# Point defects in crystals that contain silicon: maximum gap near the Fermi level, defect formation energy and maximum shift of a host atom

Below are the maximum gap near the Fermi level, defect formation energy and maximum shift of a host atom of 7 point defects in crystals that contain silicon. None of these values is measured: each was calculated with PBEsol, using GPAW.

| crystal | crystal structure | defect | max. gap near the Fermi level (eV) | defect formation energy (eV) | max. shift of a host atom (Å) |
|---|---|---|---|---|---|
| SiGe5 | C222_1 | Ge-on-Si antisite, cell of 24 atoms | 0.228 | 0.060 | 0.038 |
| SiGe3 | P3m1 | Si-on-Ge antisite (site 3 of 6), cell of 32 atoms | 0.230 | 0.036 | 0.042 |
| Si5SnC6 | Pm | Si vacancy (site 3 of 5), cell of 23 atoms | 0.385 | 6.554 | 0.817 |
| Si5Ge | Imm2 | Si-on-Ge antisite, cell of 30 atoms | 0.561 | 0.006 | 0.040 |
| Si3Ge3N8 | Imm2 | O interstitial, cell of 29 atoms | 0.978 | 1.663 | 0.495 |
| SiGeN2O | Cm | Si vacancy, cell of 29 atoms | 2.345 | 12.949 | 0.284 |
| Si5GeN8 | Pm | Ge-on-Si antisite (site 2 of 5), cell of 28 atoms | 3.916 | 2.612 | 0.087 |

If the crystals are compared in pairs, the one with the higher defect formation energy usually also has the larger maximum shift of a host atom. The trend does not hold everywhere. Compare the Ge-on-Si antisite in SiGe5 and the Si-on-Ge antisite in SiGe3, with a defect formation energy of 0.060 eV and 0.036 eV respectively. Although the Ge-on-Si antisite in SiGe5 has the higher defect formation energy, its maximum shift of a host atom of 0.038 Å is smaller than the 0.042 Å found for the Si-on-Ge antisite in SiGe3. At the top of the range for maximum shift of a host atom is the Si vacancy in Si5SnC6, with 0.817 Å. At the bottom is the Ge-on-Si antisite in SiGe5, with 0.038 Å. We treat the defects as neutral and give their energies for exchange of atoms with the pure elements.